Minimum direct gap and effective hole mass of crystals that contain oxygen

We calculated minimum direct gap and effective hole mass for 8 crystals that contain oxygen with LDA, using GPAW 26.7.0. The table gives the results. All structures had been relaxed with r2SCAN before these calculations. Mean atomic masses follow from the chemical formulas and are not results of the calculations.

| crystal | mean atomic mass (u) | minimum direct gap (eV) | hole mass (mₑ) |
|---|---|---|---|
| ZrTiPb2O6 (P4/mmm) | 65 | 2.2 | 0.43 |
| MgSn2TeO6 (Fm-3m) | 49 | 2.2 | 0.55 |
| BaZrAl2O6 (I-42m) | 38 | 2.9 | 0.97 |
| CeO2 (fluorite) | 57 | 2.0 | 1.37 |
| VAgO3 (R-3) | 41 | 1.4 | 1.87 |
| Si3SnO8 (P3m1) | 28 | 3.2 | 2.13 |
| TiSi2O6 (C2) | 22 | 4.3 | 2.77 |
| Mg2TiGeO6 (Cc) | 27 | 3.7 | 3.56 |

- The minimum direct gap and the mean atomic mass largely run against each other: a larger minimum direct gap usually comes with a lower mean atomic mass.
- Against this tendency, ZrTiPb2O6 has a larger minimum direct gap than VAgO3 (2.2 eV against 1.4 eV) and still a higher mean atomic mass (65 u against 41 u).
- The mean minimum direct gap is 3.4 eV for the 3 crystals that contain titanium and 2.3 eV for the remainder.

Calculations of this kind do not show whether all of these crystals can be made, and some exist only on paper.